Band gap, Young's modulus and minimum optical phonon frequency across crystals that contain zinc

The table lists the band gap, Young's modulus and minimum optical phonon frequency of 9 crystals that contain zinc, calculated with PBEsol in VASP.

| crystal | structure | band gap (eV) | Young's modulus (GPa) | min. optical phonon at Γ (cm⁻¹) |
|---|---|---|---|---|
| ZrZn2 | cubic Laves | 0.00 | 150.20 | 100.75 |
| LiZnAlF6 | P312 | 5.64 | 122.44 | 143.74 |
| MgZn4O5 | I-4m2 | 0.99 | 111.01 | 81.05 |
| ZnTe | P6_222 | 0.45 | 74.21 | 45.83 |
| Zn3TeSe2 | I-4m2 | 0.99 | 69.16 | 48.86 |
| CaZn3O4 | Amm2 | 1.19 | 68.53 | 50.09 |
| MgZnCd2S4 | Pm | 1.64 | 53.86 | 39.95 |
| ZnWS4 | P2/c | 0.00 | 41.43 | 30.69 |
| ZnSnS2 | Pm | 0.40 | 28.78 | 74.47 |

Broadly, a higher Young's modulus goes with a higher minimum optical phonon frequency in this set. Compare ZnTe and ZnSnS2: ZnTe has the higher Young's modulus, 74.21 GPa against 28.78 GPa, yet its minimum optical phonon frequency of 45.83 cm⁻¹ is lower than the 74.47 cm⁻¹ found for ZnSnS2. In this set, the minimum optical phonon frequency is highest for LiZnAlF6 (143.74 cm⁻¹) and lowest for ZnWS4 (30.69 cm⁻¹).